**Results for crystals of two elements: densities of states near the Fermi level**

Below are 11 crystals of two elements with their densities of states near the Fermi level, as calculated in VASP with rev-vdW-DF2. These calculations start from structures that had already been relaxed with PBEsol. Unlike the other columns, the mean atomic mass needs no calculation beyond the formula.

```
crystal,structure,mean atomic mass (u),DOS within 0.2 eV of the Fermi level (states/eV per atom)
AlGa,Cm,48,0.4
SiGe,NiAs type,50,0.3
Si5Sn3,Cm,62,0.1
TiSe,NiAs type,63,0.6
LaCu5,P6/mmm,76,0.7
HfSi2,Cmcm,78,0.2
Si5Pb3,Cm,95,0.3
TaC,zinc blende,96,0.4
Na4Au3,Cmmm,98,0.3
LaPd5,P6/mmm,112,0.8
PtSn4,Ccce,134,0.3
```

LaPd5 comes out with the highest density of states near the Fermi level, at 0.8 states/eV per atom, while Si5Sn3 has the lowest density of states near the Fermi level, at 0.1 states/eV per atom. Sorting by density of states near the Fermi level does not bring the mean atomic mass into any recognisable order.